Calculated Fermi velocity and density of states near the Fermi level for 9 crystals that contain bismuth are tabulated here. Method: PBEsol, program: VASP. These calculations use structures previously relaxed with PBE. The atomic mass column is taken from the formula and was not calculated.

```
crystal          mean atomic mass (u)  mean Fermi velocity (×10⁵ m/s)  DOS within 0.2 eV of the Fermi level (states/eV per atom)
Fe2BiP (P-6m2)                   87.9                            1.96                                                      1.262
CuBiSe2 (R3m)                   107.6                            3.37                                                      0.362
Hg2BiCl (R3m)                   161.4                            3.49                                                      0.205
CdSnBiSb (R3m)                  140.5                            4.70                                                      0.200
Mn2BiSb (P-6m2)                 110.2                            5.04                                                      0.545
HfPdBi (I4mm)                   164.6                            5.31                                                      0.482
Hg2BiBr (R-3m)                  172.5                            5.75                                                      0.476
Hg2BiBr (P3m1)                  172.5                            6.06                                                      0.410
NiPdBi2 (P-3m1)                 145.8                            6.44                                                      0.605
```

The Fermi velocity and the mean atomic mass tend to rise together, with some exceptions. Not every pair follows this. For Mn2BiSb the Fermi velocity is 5.04 ×10⁵ m/s, for Hg2BiCl it is 3.49 ×10⁵ m/s, yet the mean atomic mass of Mn2BiSb, at 110.2 u, is lower than the 161.4 u of Hg2BiCl. NiPdBi2 against HfPdBi breaks the tendency too. The Fermi velocity of NiPdBi2 is higher (6.44 ×10⁵ m/s vs. 5.31 ×10⁵ m/s), but its mean atomic mass, 145.8 u, is lower than the 164.6 u of HfPdBi. NiPdBi2 has the highest Fermi velocity (6.44 ×10⁵ m/s), Fe2BiP the lowest (1.96 ×10⁵ m/s).